We calculate the gap between filled and empty levels and defect formation energy of 19 point defects in crystals that contain silicon with PBEsol, using VASP 6.6.1, and collect the results in the table below.

```
crystal     crystal structure                                                                        defect  gap between filled and empty levels (eV)  defect formation energy (eV)
SiO2                    I-4m2                                     O vacancy (site 3 of 3), cell of 29 atoms                                       4.8                           5.8
Si3Ge2SnN8                 Pm                             Si-on-Ge antisite (site 1 of 2), cell of 28 atoms                                       2.6                          −2.3
SnSiO4                   Cmmm  Sn-on-Si antisite, +0.8% biaxial strain in the (001) plane, cell of 24 atoms                                       2.1                           3.2
SiGeSnN4                   Pm                             Si-on-Sn antisite (site 1 of 2), cell of 28 atoms                                       1.8                          −4.0
SiGe2SnO8                Immm                     O vacancy (next to 1 Ge, 1 Si and 1 Sn), cell of 35 atoms                                       1.8                           4.5
Si3Ge                    P3m1                             Si-on-Ge antisite (site 3 of 3), cell of 48 atoms                                       0.2                           0.1
Si2Ge3Sn                I-4m2                                           Ge-on-Si antisite, cell of 30 atoms                                       0.1                          −0.1
SiGe4                    C2/m                                    Ge vacancy (site 2 of 4), cell of 29 atoms                                       0.0                           2.6
Si5Ge3                   P3m1                                    Ge vacancy (site 1 of 3), cell of 31 atoms                                       0.0                           3.2
Si4Ge5Sn                 Imm2                             Sn-on-Si antisite (site 1 of 4), cell of 30 atoms                                       0.0                           0.2
Si3Ge2                   R-3m                                              F interstitial, cell of 31 atoms                                       0.0                          −1.8
Si5Ge2                     Cm                                   Si vacancy (site 4 of 10), cell of 27 atoms                                       0.0                           2.8
Si3Ge3Sn2                P3m1                            Si-on-Ge antisite (next to 4 Sn), cell of 32 atoms                                       0.0                           0.1
HfSiO4                   Cmmm                                              H interstitial, cell of 25 atoms                                       0.0                           0.7
SiGe                     Imm2                                    Ge vacancy (site 2 of 5), cell of 29 atoms                                       0.0                           2.9
TiSiO4                  F-43m                                                  Si vacancy, cell of 23 atoms                                       0.0                          16.8
MgSiAs2                 I-42d                                           Si-on-Mg antisite, cell of 32 atoms                                       0.0                           2.5
SiGe7                    C2/m                                    Ge vacancy (site 4 of 5), cell of 31 atoms                                       0.0                           2.6
SrSi2                  P4_132                                              B interstitial, cell of 25 atoms                                       0.0                           2.1
```

The defect formation energy spans from −4.0 eV for the Si-on-Sn antisite in SiGeSnN4 to 16.8 eV for the Si vacancy in TiSiO4. In this table the defect formation energy and the gap between filled and empty levels show no clear relation. Averaging over the 5 crystals that contain oxygen, we obtain a defect formation energy of 6.2 eV. The remaining crystals average 0.8 eV.

We treat all defects as neutral and compute their energies for atoms exchanged with the pure elements.